The table below lists the calculated elastic constant C12, minimum optical phonon frequency and elastic constant C13 of 7 crystals that contain oxygen. All values were obtained with SevenNet-l3i5 in SevenNet.

```json
[
  {"crystal": "HfTiCO (R3m)", "C12 (GPa)": 139, "min. optical phonon at Γ (cm⁻¹)": 158.2, "C13 (GPa)": 115.7},
  {"crystal": "YIn2BiO6 (P-3m1)", "C12 (GPa)": 115, "min. optical phonon at Γ (cm⁻¹)": 42.0, "C13 (GPa)": 97.2},
  {"crystal": "La2CoO4 (I4/mmm)", "C12 (GPa)": 78, "min. optical phonon at Γ (cm⁻¹)": 39.5, "C13 (GPa)": 96.2},
  {"crystal": "Sr2TaFeO6 (P4/mmm)", "C12 (GPa)": 89, "min. optical phonon at Γ (cm⁻¹)": 70.9, "C13 (GPa)": 83.4},
  {"crystal": "MgIn2GeO6 (R3)", "C12 (GPa)": 124, "min. optical phonon at Γ (cm⁻¹)": 134.4, "C13 (GPa)": 76.4},
  {"crystal": "GaNO4 (P3_221)", "C12 (GPa)": 50, "min. optical phonon at Γ (cm⁻¹)": 64.4, "C13 (GPa)": 56.0},
  {"crystal": "YCd4SbO4 (P4/mmm)", "C12 (GPa)": 69, "min. optical phonon at Γ (cm⁻¹)": 32.6, "C13 (GPa)": 45.5}
]
```

The minimum optical phonon frequency and the elastic constant C12 largely move together, so a higher minimum optical phonon frequency mostly comes with a higher elastic constant C12. The trend does not hold for GaNO4 and La2CoO4. Although the minimum optical phonon frequency of GaNO4, 64.4 cm⁻¹, is higher than that of La2CoO4, 39.5 cm⁻¹, its elastic constant C12 is lower, at 50 GPa against 78 GPa. Among these crystals, HfTiCO has the highest minimum optical phonon frequency at 158.2 cm⁻¹, while YCd4SbO4 has the lowest at 32.6 cm⁻¹.